### Computed volume per atom, formation energy and density of selected crystals that contain oxygen

Below are the volume per atom, formation energy and density of 10 crystals that contain oxygen. They were calculated, not measured. The method was MACE-MPA-0, and the program was MACE.

```
crystal,structure,volume per atom (Å³),formation energy (eV/atom),density (g/cm³)
TiCdAg2O4,P-3m1,14.0,-1.298,6.53
Sn3O4,P4_2/mbc,17.3,-1.600,5.76
Ba2PbO4,Pbam,18.5,-2.065,6.98
InBO3,R-3c,10.9,-2.211,5.30
Sc2ReO5,P4/n,11.5,-2.767,6.42
TaNbO5,Pmm2,14.4,-2.884,5.81
HfTi2O6,C2,20.6,-3.271,3.31
Sr2ZrTiO6,Pmm2,13.8,-3.313,4.94
BaSrZr2O6,Amm2,15.1,-3.367,5.53
GdScO3,P3m1,13.0,-3.546,6.40
```

The volume per atom ranges from 10.9 Å³ for InBO3 to 20.6 Å³ for HfTi2O6. Sorting the crystals by volume per atom does not put them in any clear order of formation energy. TiCdAg2O4 and Sr2ZrTiO6 are close in volume per atom, with 14.0 Å³ and 13.8 Å³. They are far apart in formation energy, with -1.298 eV/atom and -3.313 eV/atom.